Calculated work function and density of states near the Fermi level for films that contain tantalum

Below are the work function and density of states near the Fermi level of 19 films that contain tantalum. The calculations used optB86b-vdW as implemented in VASP. Before the calculations, each structure was relaxed using PBEsol.

```
crystal           crystal structure                     film  work function (eV)  DOS within 0.2 eV of the Fermi level (states/eV per atom)
TaSiSn(0001)                      –   9 Å, Sn at the surface               4.285                                                      0.671
TaWSi4(010)                    Cmmm                    4.0 Å               4.585                                                      1.098
Ta2AlGa4Tl(100)                   –   8 Å, Tl at the surface               4.516                                                      0.575
HfTa2Si4Ge2(001)               C222                   13.4 Å               4.423                                                      0.496
Ta2NbP3(10-10)                    –  10 Å, Ta at the surface               4.394                                                      0.473
TaSi2(0001)                       –   9 Å, Si at the surface               4.355                                                      0.736
Ta3Si2Ge4(001)                   C2                   20.0 Å               4.483                                                      0.548
TaNb2B6(11-20)                    –   9 Å, Ta at the surface               4.961                                                      0.282
Ta2AlGa4Sn(100)                   –   8 Å, Sn at the surface               4.459                                                      0.366
Ta2Nb3Rh5(101)                    –  11 Å, Ta at the surface               4.671                                                      0.666
TiTa(100)                      Cmmm                    9.7 Å               3.718                                                      1.556
Ta3Nb2C5(110)                     –   8 Å, Nb at the surface               4.021                                                      0.507
TaNbC2(110)                  P4/mmm                    8.9 Å               3.724                                                      0.429
Ti2TaAl3(110)                  Pmmm                    9.2 Å               4.589                                                      0.954
TiTaCN(11-20)                   R3m                    9.2 Å               3.837                                                      0.359
TaMo2(100)                     Fmmm                    9.5 Å               4.184                                                      1.031
Ta2N(110)                  I4_1/amd                    7.7 Å               3.921                                                      0.746
TaN(11-20)                  WC type                    5.9 Å               4.587                                                      0.564
Ti3Ta2(11-20)                     –   7 Å, Ta at the surface               4.041                                                      1.442
```

The density of states near the Fermi level does not follow the work function in any clear way here. TiTa(100) and TaNbC2(110) share almost the same work function (3.718 eV and 3.724 eV). The density of states near the Fermi level still differs clearly, 1.556 states/eV per atom for TiTa(100) against 0.429 states/eV per atom for TaNbC2(110).